### Crystals of three elements: degree of spin polarisation near the Fermi level and density of states near the Fermi level

We calculated the degree of spin polarisation near the Fermi level and density of states near the Fermi level for 6 crystals of three elements using PBE in SIESTA, and the results are gathered in the table. No calculation is behind the mean atomic mass. It is fixed by the composition given in the formula.

\begin{tabular}{lrrrr}
\hline
crystal & structure & mean atomic mass (u) & degree of spin polarisation (\%) & DOS within 0.2 eV of the Fermi level (states/eV per atom) \\
\hline
KNi2S2 & I4/mmm & 44.12 & 18.0 & 1.15 \\
Mn2PdPt & Pmmm & 102.84 & 26.3 & 0.36 \\
CaCo2P2 & I4/mmm & 43.98 & 26.8 & 0.53 \\
Co2CuAg & P4mm & 72.32 & 58.8 & 0.75 \\
Co2Ni3Cu2 & R3m & 60.15 & 67.0 & 1.03 \\
NbMn2Al & Heusler & 57.44 & 97.6 & 0.76 \\
\hline
\end{tabular}

The highest degree of spin polarisation near the Fermi level in the table belongs to NbMn2Al, at 97.6 %. At the other end, KNi2S2 has the lowest degree of spin polarisation near the Fermi level, at 18.0 %. The degree of spin polarisation near the Fermi level does not appear to depend in any clear way on the mean atomic mass for these crystals.